Each row of the table is one of 15 crystals of space group I4/mmm. The columns give the maximum zone-centre phonon frequency without LO shift, formation energy, mean nearest-neighbour distance and basal-plane product of resistivity and mean free path from r2SCAN calculations. The unnamed code was used for all of them.

| crystal | max. phonon at Γ, no LO shift (cm⁻¹) | formation energy (eV/atom) | mean nearest-neighbour distance (Å) | basal-plane product of resistivity and mean free path (×10⁻¹⁶ Ω m²) |
|---|---|---|---|---|
| TaNb2 | 192.87 | -0.003 | 2.85 | 4.33 |
| RuMo2 | 265.28 | 0.218 | 2.67 | 4.52 |
| TiW2 | 265.20 | -0.034 | 2.71 | 5.73 |
| Ta2AlRu | 348.46 | -0.214 | 2.78 | 7.21 |
| WMo2 | 267.40 | -0.005 | 2.73 | 7.34 |
| Nb2Mo3 | 258.56 | -0.132 | 2.75 | 7.60 |
| Ta2AgRu | 209.38 | 0.096 | 2.83 | 8.45 |
| CuRuW2 | 235.01 | 0.258 | 2.69 | 8.80 |
| InCuAu2 | 155.66 | -0.102 | 2.84 | 8.85 |
| Ti2Pd | 316.64 | -0.467 | 2.73 | 10.25 |
| YAg2B2C | 1451.02 | -0.135 | 1.96 | 14.70 |
| Hf2Cu | 162.96 | -0.154 | 2.83 | 16.31 |
| CaPd2P2 | 455.49 | -0.931 | 2.48 | 16.45 |
| HfH2 | 1412.42 | -0.533 | 2.04 | 19.15 |
| BaRu2As2 | 278.46 | -0.820 | 2.63 | 23.54 |

- BaRu2As2 has the largest basal-plane product of resistivity and mean free path here, 23.54 ×10⁻¹⁶ Ω m². TaNb2 has the smallest, 4.33 ×10⁻¹⁶ Ω m².
- A higher formation energy usually means a smaller basal-plane product of resistivity and mean free path in this table. The link is a tendency, not an exact one.
- CuRuW2 and TiW2 do not fit the tendency. CuRuW2 has a higher formation energy (0.258 eV/atom, against -0.034 eV/atom for TiW2). Its basal-plane product of resistivity and mean free path is larger all the same (8.80 ×10⁻¹⁶ Ω m², against 5.73 ×10⁻¹⁶ Ω m²).
- Likewise, compare InCuAu2 with Ta2AlRu. The formation energy of InCuAu2 is -0.102 eV/atom, and that of Ta2AlRu is -0.214 eV/atom. The higher formation energy belongs to InCuAu2. The basal-plane product of resistivity and mean free path of InCuAu2 is nevertheless larger, with 8.85 ×10⁻¹⁶ Ω m² against 7.21 ×10⁻¹⁶ Ω m².
- Among the crystals that contain molybdenum, 3 in all, the mean basal-plane product of resistivity and mean free path is 6.49 ×10⁻¹⁶ Ω m². Among the remaining ones it is 11.98 ×10⁻¹⁶ Ω m².